### Crystals of three elements: transverse speed of sound, bulk modulus, shear modulus and volume per atom

The table below lists the transverse speed of sound, bulk modulus, shear modulus and volume per atom of 17 crystals of three elements, all calculated with SevenNet-0 in SevenNet.

```
crystal,structure,transverse speed of sound (km/s),bulk modulus (GPa),shear modulus (GPa),volume per atom (Å³)
Rb4ClF3,Pm-3m,1.891,18.7,11.5,27.998
CaMgSe2,P4/mmm,2.765,59.9,29.7,23.787
NiPd2Sb4,Cm,0.890,82.4,6.7,21.251
YTeO,Cmce,2.057,86.4,25.8,21.156
Al2GaP3,P3m1,3.210,79.9,29.6,20.860
Zr2N2O,I4/mmm,2.583,131.7,27.5,18.282
TiNiSb,half-Heusler,2.468,135.6,43.8,17.578
AlRhMo,Pmmm,1.938,159.2,26.7,17.567
KPdF3,cubic perovskite,2.027,63.3,17.2,16.044
AlRu2Mo,P4/mmm,1.997,263.7,37.7,14.278
PbAs2O6,P-31m,2.776,104.2,48.5,13.270
Co4Rh3Ru5,C2,2.001,221.6,44.4,13.103
MgCo7O8,P3m1,2.252,102.0,24.3,12.235
Zr3HfO8,P1,3.479,163.4,80.6,12.065
Co2CuRu,C2/m,1.885,179.8,34.7,12.016
Ta3RuO8,R-3,2.631,226.7,68.2,10.849
AlCo3C,Pm-3m,3.413,226.2,80.9,10.314
```

Of all the crystals here, NiPd2Sb4 has the lowest shear modulus, 6.7 GPa, and AlCo3C the highest, 80.9 GPa. On the whole, bulk modulus goes up with shear modulus: where the shear modulus is higher, the bulk modulus tends to be higher too. Compare CaMgSe2 and MgCo7O8: CaMgSe2 has a shear modulus of 29.7 GPa and MgCo7O8 one of 24.3 GPa, so CaMgSe2 has the higher shear modulus. Its bulk modulus is lower, though: 59.9 GPa for CaMgSe2, 102.0 GPa for MgCo7O8. The same thing happens with Zr3HfO8 and AlRu2Mo. With 80.6 GPa, Zr3HfO8 has the higher shear modulus (against 37.7 GPa for AlRu2Mo), but its bulk modulus is lower: 163.4 GPa against 263.7 GPa.